### Fermi velocity and density of states near the Fermi level of crystals of space group P4/mmm

For 11 crystals of space group P4/mmm we have calculated the Fermi velocity and density of states near the Fermi level with PBE, using FLEUR, and the results are collected in the following table. The crystal structures used here had been relaxed beforehand with PBEsol.

```
crystal,mean Fermi velocity (×10⁵ m/s),DOS within 0.2 eV of the Fermi level (states/eV per atom)
Ga2InCu,12.03,0.42
MgPbBi2,9.48,0.50
GaInSe2,8.37,0.39
Cd2Rh,7.55,0.35
Hf2NiRu,4.10,0.70
Hf2AlCu,3.91,0.62
NbAlCo2,3.86,0.72
HfRuN2,3.26,0.67
TiCo2W,3.02,0.98
TaCu2Rh,2.91,1.02
TiGaCo2,2.64,0.71
```

The table suggests that the density of states near the Fermi level generally runs against the Fermi velocity: crystals whose Fermi velocity is higher mostly have a density of states near the Fermi level that is lower. Ga2InCu is one case that doesn't fit. Its Fermi velocity of 12.03 ×10⁵ m/s is higher than the 7.55 ×10⁵ m/s of Cd2Rh. Its density of states near the Fermi level of 0.42 states/eV per atom is higher than the 0.35 states/eV per atom of Cd2Rh.